### Crystals of three elements and their calculated Young's modulus, elastic constant C13, minimum optical phonon frequency and elastic constant C33

This table gives the Young's modulus, elastic constant C13, minimum optical phonon frequency and elastic constant C33 of 15 crystals of three elements as calculated with MACE-MPA-0 in MACE.

```
crystal   structure  Young's modulus (GPa)  C13 (GPa)  min. optical phonon at Γ (cm⁻¹)  C33 (GPa)
V4ZnC3     P6_3/mmc                 317.50        167                             59.4      415.0
Hf4TaC5      I4/mmm                 531.69        145                             97.9      623.8
Co2PtRh        P3m1                 235.08        135                             36.0      353.8
WSiC2           R3m                 224.48        123                            151.6      282.0
Hf4VC5       I4/mmm                 446.03        121                            -89.9      567.6
NiCu3Pt2      P-3m1                 184.51        113                             45.4      270.1
ThInIr        P-62m                 106.09        108                             58.6      163.2
Cu4AsP         P4mm                  71.60         97                             48.3      188.1
LaAlO3         R-3c                 264.21         97                             43.4      380.0
Cr3FeS8         R-3                 169.76         54                            156.0      183.4
Cd2PbS3       P-3m1                  67.34         48                             35.2       98.8
Zn5Hg3S8       P3m1                  63.07         39                             20.7      117.4
La2PN        P4/mmm                 130.03         38                           -196.6      165.7
Pb2SeS         R-3m                  58.37         37                             37.5       65.7
MgHgTe2        P3m1                  35.06         20                             33.5       56.7
```

No crystal here exceeds Hf4TaC5 in Young's modulus, which reaches 531.69 GPa, and none falls below MgHgTe2, which comes to 35.06 GPa. As a rule, where the elastic constant C33 is higher, the Young's modulus is higher too. Compare Cu4AsP with La2PN: although Cu4AsP has the higher elastic constant C33, 188.1 GPa as opposed to 165.7 GPa, its Young's modulus (71.60 GPa) is lower than that of La2PN (130.03 GPa). A mean Young's modulus of 379.93 GPa is found for the 4 crystals that contain carbon, compared with 125.92 GPa for all others.

The phonon frequencies are listed in the table below, and any negative entry is to be read as an imaginary frequency. Where such an entry appears, the structure is not stable in the form given.